Screening thallium vacancies by maximum shift of a host atom, density of states near the Fermi level and defect formation energy

This screening covered 6 thallium vacancies. Their maximum shift of a host atom, density of states near the Fermi level and defect formation energy were computed with r2SCAN in VASP and are collected in the table.

| crystal | crystal structure | defect | max. shift of a host atom (Å) | DOS within 0.4 eV of the Fermi level (states/eV per atom) | defect formation energy (eV) |
|---|---|---|---|---|---|
| TlNi2S2 | I4/mmm | Tl vacancy, cell of 24 atoms | 0.182 | 0.942 | 0.5 |
| LaTlHg2 | Heusler | Tl vacancy, cell of 31 atoms | 0.298 | 0.450 | 0.8 |
| Tl5Te3 | I4/mcm | Tl vacancy (6-fold site), cell of 31 atoms | 0.346 | 0.416 | 1.3 |
| VTlAgF6 | F-43m | Tl vacancy, cell of 35 atoms | 0.138 | 0.359 | 1.5 |
| Li3TlTe3 | Pm-3m | Tl vacancy, cell of 27 atoms | 0.043 | 0.445 | 1.6 |
| TlPd5As | P4/mmm | Tl vacancy, cell of 27 atoms | 0.090 | 0.307 | 2.4 |

- On the whole, the higher the density of states near the Fermi level, the lower the defect formation energy.
- The rule does not hold for every pair. Although the Tl vacancy in Li3TlTe3 has the higher density of states near the Fermi level (0.445 states/eV per atom, compared with 0.416 states/eV per atom for the Tl vacancy in Tl5Te3), its defect formation energy of 1.6 eV is higher than the 1.3 eV of the Tl vacancy in Tl5Te3.
- Of all the crystals in the table, the Tl vacancy in TlNi2S2 has the highest density of states near the Fermi level (0.942 states/eV per atom) and the Tl vacancy in TlPd5As has the lowest density of states near the Fermi level (0.307 states/eV per atom).

The defects are neutral, and their energies are for atoms exchanged with the pure elements.